The table lists the Debye temperature and longitudinal speed of sound of 8 crystals that contain germanium. All values were calculated with PET-OMAD-S in UPET 0.3.1.

\begin{tabular}{lrr}
\hline
crystal & elastic Debye temperature (K) & longitudinal speed of sound (km/s) \\
\hline
GeC3 (P-4m2) & 1040 & 10.3 \\
Mg2SiGeN4 (P2\_1) & 725 & 8.6 \\
WMoSi2Ge2 (Cm) & 536 & 6.4 \\
HfGeO4 (I4\_1/a) & 512 & 6.4 \\
Ba2SrAl3Ge3H3 (R3) & 336 & 4.6 \\
Ti3NbSi2Ge2 (Pmm2) & 469 & 6.4 \\
MgGeAsP (I2\_12\_12\_1) & 317 & 5.1 \\
CaMg7Ge4 (P-43m) & 377 & 5.4 \\
\hline
\end{tabular}

In most pairs of crystals, the one with the higher longitudinal speed of sound also has the higher Debye temperature. Compare MgGeAsP with Ba2SrAl3Ge3H3. MgGeAsP has the higher longitudinal speed of sound of the two, 5.1 km/s against 4.6 km/s. Its Debye temperature is still lower, 317 K against 336 K. This pair is an exception. Sorted by longitudinal speed of sound, the table starts with Ba2SrAl3Ge3H3 at 4.6 km/s. It ends with GeC3 at 10.3 km/s.